**Calculated density of states near the Fermi level and work function of films with (001) faces**

This entry collects 12 films with (001) faces. For each one, the density of states near the Fermi level and work function were calculated with r2SCAN, and the runs were done in VASP. Structures were relaxed with PBEsol first, and the properties were then calculated on those fixed structures with a different method.

```
crystal       crystal structure                    film  DOS within 0.2 eV of the Fermi level (states/eV per atom)  work function (eV)
Ir(001)                     fcc                  15.3 Å                                                       1.02                5.62
NiPd3(001)                 C2/c                   8.8 Å                                                       0.93                4.99
TaW2(001)                  Fmmm                   6.8 Å                                                       0.81                4.96
Ta2VC3(001)                Immm                  18.5 Å                                                       0.49                4.00
W2Mo(001)                I4/mmm                  18.9 Å                                                       0.74                4.06
Ti2CrN3(001)               Immm                   8.8 Å                                                       0.33                3.25
TiSi2(001)                 Fddd                   8.5 Å                                                       0.68                3.69
NiS(001)                      –  14 Å, S at the surface                                                       0.77                5.32
HfSi(001)                  Pnma                   7.8 Å                                                       0.70                4.08
MnFeNi2(001)                  –  8 Å, Mn at the surface                                                       0.62                3.89
LaC2(001)                I4/mmm                   9.8 Å                                                       0.38                3.99
RuO2(001)                rutile                   6.2 Å                                                       0.56                4.47
```

By and large, the work function and the density of states near the Fermi level rise together here: where the work function is larger, the density of states near the Fermi level is usually higher too. There are exceptions, Ta2VC3(001) among them. Its work function (4.00 eV) is larger than that of TiSi2(001) (3.69 eV), while its density of states near the Fermi level (0.49 states/eV per atom) is lower than that of TiSi2(001) (0.68 states/eV per atom).

Although the work function of W2Mo(001) (4.06 eV) nearly matches that of LaC2(001) (3.99 eV), the density of states near the Fermi level of W2Mo(001) is 0.74 states/eV per atom, well away from the 0.38 states/eV per atom of LaC2(001). Of all entries, Ir(001) has the largest work function (5.62 eV) and Ti2CrN3(001) has the smallest work function (3.25 eV).